### Maximum gap near the Fermi level, distance to the site's neighbours and substitution energy of gallium-doped crystals that contain germanium

The table below lists the maximum gap near the Fermi level, distance to the site's neighbours and substitution energy of 11 gallium-doped crystals that contain germanium, all calculated with PBE in GPAW 26.7.0.

```
crystal     crystal structure                                                               defect  max. gap near the Fermi level (eV)  mean distance to neighbours (Å)  substitution energy (eV)
Ge2SnTeSe2               P3m1                                           Ga-doped, cell of 24 atoms                                0.38                           2.8081                       0.1
Si7Ge5                     Cm                                           Ga-doped, cell of 24 atoms                                0.38                           2.4311                       0.5
Si5Ge3                     Cm                                           Ga-doped, cell of 32 atoms                                0.53                           2.4357                       0.5
Si2Ge                   P-3m1                                           Ga-doped, cell of 24 atoms                                0.40                           2.4380                       0.5
Si4Ge                    R-3m                                           Ga-doped, cell of 30 atoms                                0.32                           2.4189                       0.5
Si3GeO8                  Cmmm                                           Ga-doped, cell of 24 atoms                                3.14                           1.9622                       4.0
SiGe                     Amm2  Ga-doped, −1.2% biaxial strain in the (100) plane, cell of 32 atoms                                0.25                           2.4404                       0.3
GeSnC2                   P3m1                                           Ga-doped, cell of 32 atoms                                1.38                           2.1017                       0.7
GeSiC2                  P-4m2                                           Ga-doped, cell of 32 atoms                                1.44                           2.0467                       1.2
Si3Ge4                    R3m                                           Ga-doped, cell of 42 atoms                                0.34                           2.4463                       0.4
SiGe2                      Pm                                           Ga-doped, cell of 24 atoms                                0.33                           2.4489                       0.2
```

Where the distance to the site's neighbours is larger, the substitution energy is mostly lower, though not in every case. Compare Ga-doped Si3Ge4 and Ga-doped SiGe. Although Ga-doped Si3Ge4 has the larger distance to the site's neighbours (2.4463 Å, with 2.4404 Å for Ga-doped SiGe), its substitution energy is higher, at 0.4 eV against 0.3 eV. For substitution energy, the extremes are Ga-doped Si3GeO8 at 4.0 eV and Ga-doped Ge2SnTeSe2 at 0.1 eV, the former being the highest and the latter the lowest in the set.